The table lists the Grüneisen parameter and volume per atom of 8 crystals of space group F-43m. I calculated all values with PET-OMAD-S in UPET.

```
crystal	Grüneisen parameter at 300 K	volume per atom (Å³)
LiZnPtSn	2.1	15.535
Li2InPd	1.6	15.722
Li2GaPd	1.6	13.581
MgAgPdSn	2.8	17.428
Li2AlPd	1.5	13.734
Li2AlRh	1.3	13.050
Li2InAg	1.6	17.047
Li2AgPb	1.7	18.255
```

- In this set, MgAgPdSn has the largest Grüneisen parameter and Li2AlRh the smallest Grüneisen parameter, with values of 2.8 and 1.3.
- The volume per atom and the Grüneisen parameter tend to move together in this set: crystals with a larger volume per atom usually have a larger Grüneisen parameter.
- The tendency does not hold for Li2InAg and LiZnPtSn. With 17.047 Å³ against 15.535 Å³, Li2InAg has the larger volume per atom, but its Grüneisen parameter, 1.6, is smaller than that of LiZnPtSn, 2.1.
- Crystals that contain silver (3 of them) average 2.0 in Grüneisen parameter, while the others average 1.6.